Minimum direct gaps of crystals with the fluorite structure

For this part of the report, 6 crystals with the fluorite structure were calculated with r2SCAN0 in VASP 6.6.1, and their minimum direct gaps are given in the table. The crystal structures used here had been relaxed beforehand with PBEsol. The mean atomic mass in the table was not a result of the calculations but followed directly from the formula of each crystal.

| crystal | minimum direct gap (eV) | mean atomic mass (u) |
|---|---|---|
| CaF2 | 10.9 | 26 |
| BaF2 | 10.0 | 58 |
| CeO2 | 4.8 | 57 |
| CdF2 | 7.0 | 50 |
| HfO2 | 6.6 | 70 |
| SrF2 | 10.3 | 42 |

Crystals with a higher mean atomic mass tended to have a smaller minimum direct gap. The trend was broken by BaF2 and CeO2: although the mean atomic mass of BaF2 (58 u) was higher than that of CeO2 (57 u), its minimum direct gap (10.0 eV) was larger than that of CeO2 (4.8 eV).